## Basal-plane products of resistivity and mean free path of crystals of space group P3m1

Below are the basal-plane products of resistivity and mean free path of 7 crystals of space group P3m1. The calculations used PBEsol as implemented in Quantum ESPRESSO. The mean atomic mass is not a calculated result. It follows directly from the formula.

| crystal | mean atomic mass (u) | basal-plane product of resistivity and mean free path (×10⁻¹⁶ Ω m²) |
|---|---|---|
| AlWCN | 59.21 | 21.73 |
| Zr2HfC2N | 66.49 | 13.29 |
| ZrNbSi | 70.74 | 10.55 |
| NbWCN | 75.69 | 36.76 |
| AlWMoC | 79.70 | 8.90 |
| AlCuIrRu | 95.95 | 9.50 |
| InCuPd2 | 97.80 | 9.41 |

Of all entries, NbWCN has the largest basal-plane product of resistivity and mean free path (36.76 ×10⁻¹⁶ Ω m²) and AlWMoC the smallest basal-plane product of resistivity and mean free path (8.90 ×10⁻¹⁶ Ω m²). Crystals with a higher mean atomic mass mostly have a smaller basal-plane product of resistivity and mean free path. NbWCN and Zr2HfC2N go against this tendency. NbWCN has the higher mean atomic mass (75.69 u against 66.49 u), yet its basal-plane product of resistivity and mean free path is larger: 36.76 ×10⁻¹⁶ Ω m² against 13.29 ×10⁻¹⁶ Ω m².

Keep in mind that such calculations do not show whether a crystal can be made. Some of the crystals listed exist only on paper.